Cadmium-doped crystals that contain gold compared by distance to the site's neighbours and substitution energy

Take 8 cadmium-doped crystals that contain gold. Their distance to the site's neighbours and substitution energy, as listed below, were obtained from PET-OMat-S calculations in UPET.

```json
[
  {"crystal": "Cu3Ag3Au2", "crystal structure": "P4mm", "defect": "Cd-doped, cell of 32 atoms", "mean distance to neighbours (Å)": 2.807, "substitution energy (eV)": 0.27},
  {"crystal": "Au", "crystal structure": "hcp", "defect": "Cd-doped, cell of 36 atoms", "mean distance to neighbours (Å)": 2.949, "substitution energy (eV)": -0.65},
  {"crystal": "TiAu2", "crystal structure": "I4/mmm", "defect": "Cd-doped, cell of 27 atoms", "mean distance to neighbours (Å)": 2.881, "substitution energy (eV)": 0.96},
  {"crystal": "TiAu", "crystal structure": "P4/nmm", "defect": "Cd-doped, cell of 32 atoms", "mean distance to neighbours (Å)": 3.030, "substitution energy (eV)": 0.81},
  {"crystal": "Cu3Au", "crystal structure": "Cu3Au type", "defect": "Cd-doped, cell of 32 atoms", "mean distance to neighbours (Å)": 2.688, "substitution energy (eV)": 0.53},
  {"crystal": "Au2PbP2", "crystal structure": "Cmcm", "defect": "Cd-doped, cell of 30 atoms", "mean distance to neighbours (Å)": 2.562, "substitution energy (eV)": 0.64},
  {"crystal": "V3Au", "crystal structure": "Pm-3n", "defect": "Cd-doped, cell of 32 atoms", "mean distance to neighbours (Å)": 2.759, "substitution energy (eV)": 1.50},
  {"crystal": "NbAu3Te4", "crystal structure": "P-43m", "defect": "Cd-doped, cell of 32 atoms", "mean distance to neighbours (Å)": 2.828, "substitution energy (eV)": -0.02}
]
```

For these crystals, the substitution energy and the distance to the site's neighbours show no clear link. In the table, Cd-doped TiAu has the largest distance to the site's neighbours. That value is 3.030 Å. At the other end sits Cd-doped Au2PbP2, with 2.562 Å. The defects carry no charge. Their energies are given for exchange of atoms with the pure elements.